# Calculated net spin moment per atom and density of states near the Fermi level of crystals that contain copper

The following table gives net spin moment per atom and density of states near the Fermi level for each of 11 crystals that contain copper, as calculated at the PBE level in CP2K 2026.2. The geometries were taken from an earlier relaxation with PBEsol.

```
crystal      structure  net moment per atom (μB)  DOS within 0.2 eV of the Fermi level (states/eV per atom)
Fe2Ni2CuPt3       Pmmm                      1.09                                                      0.787
CrIn2FeCu4        R-3m                      0.00                                                      1.800
Mn2NiCuSb2         R3m                      1.45                                                      0.330
Co2NiCu2Ru3       C222                      0.00                                                      1.428
MnGa2Cu         P4/mmm                      0.62                                                      0.378
CrInCuRu          P4mm                      0.00                                                      1.374
CoCu3             Cmmm                      0.35                                                      0.687
BaYCrCuO5         P4mm                      0.31                                                      0.277
In2FeCu4W         R-3m                      0.00                                                      1.365
In2FeCu4Mo        R-3m                      0.00                                                      1.390
CoCu3            P-6m2                      0.40                                                      0.574
```

At the upper end of the density of states near the Fermi level column stands CrIn2FeCu4 with 1.800 states/eV per atom. At the lower end stands BaYCrCuO5 with 0.277 states/eV per atom. When the crystals are compared pairwise, the one with the higher density of states near the Fermi level mostly has the smaller net spin moment per atom. An exception is found in Fe2Ni2CuPt3 and BaYCrCuO5. The density of states near the Fermi level is 0.787 states/eV per atom for Fe2Ni2CuPt3 and 0.277 states/eV per atom for BaYCrCuO5, so Fe2Ni2CuPt3 has the higher density of states near the Fermi level, while its net spin moment per atom, 1.09 μB, is larger than that of BaYCrCuO5, 0.31 μB.